Calculated values of the distance to the site's neighbours, change in volume per atom, density of states near the Fermi level and substitution energy are reported for 10 zinc-doped crystals. All calculations were performed with the unnamed code at the PBE level.

```
crystal	crystal structure	defect	mean distance to neighbours (Å)	change in volume (%)	DOS within 0.4 eV of the Fermi level (states/eV per atom)	substitution energy (eV)
V3Co2NiSi3	P3m1	Zn-doped, cell of 36 atoms	2.4783	1.327	0.558	2.16
TaAlRu2	P4/mmm	Zn-doped, cell of 32 atoms	2.6898	0.153	0.207	0.99
CrAl10W	P312	Zn-doped, cell of 36 atoms	2.7914	-0.017	0.277	0.58
Fe4Ni3Pt	Cmmm	Zn-doped, cell of 32 atoms	2.5596	-0.867	0.764	0.53
ZrSi2	Cmcm	Zn-doped, +1.2% biaxial strain in the (001) plane, cell of 30 atoms	2.7589	0.130	0.230	0.29
Fe3CoNi2	Pmmm	Zn-doped, cell of 36 atoms	2.5576	0.467	0.948	0.13
NiPdSi2	Pmn2_1	Zn-doped, cell of 32 atoms	2.5860	0.213	0.284	0.13
Cu3Pt	Cu3Au type	Zn-doped, cell of 32 atoms	2.6151	-0.447	0.348	0.05
PdSi	Pnma	Zn-doped, cell of 32 atoms	2.6499	0.015	0.265	-0.24
Pt2SiGe	Pmc2_1	Zn-doped, cell of 32 atoms	2.7458	-0.147	0.257	-0.26
```

Among the crystals listed, Zn-doped CrAl10W exhibits the largest distance to the site's neighbours, at 2.7914 Å, while Zn-doped V3Co2NiSi3 exhibits the smallest, at 2.4783 Å. A broad inverse correlation between distance to the site's neighbours and density of states near the Fermi level is observed, with a larger distance to the site's neighbours mostly going together with a lower density of states near the Fermi level.

One counterexample is found in Zn-doped CrAl10W, whose distance to the site's neighbours is larger than that of Zn-doped TaAlRu2 (2.7914 Å against 2.6898 Å) while its density of states near the Fermi level is higher (0.277 states/eV per atom against 0.207 states/eV per atom). A mean distance to the site's neighbours of 2.5454 Å is found for the 4 crystals that contain nickel, and of 2.7085 Å for the others. The defects considered are neutral, and the pure elements serve as reference for the exchanged atoms in their energies.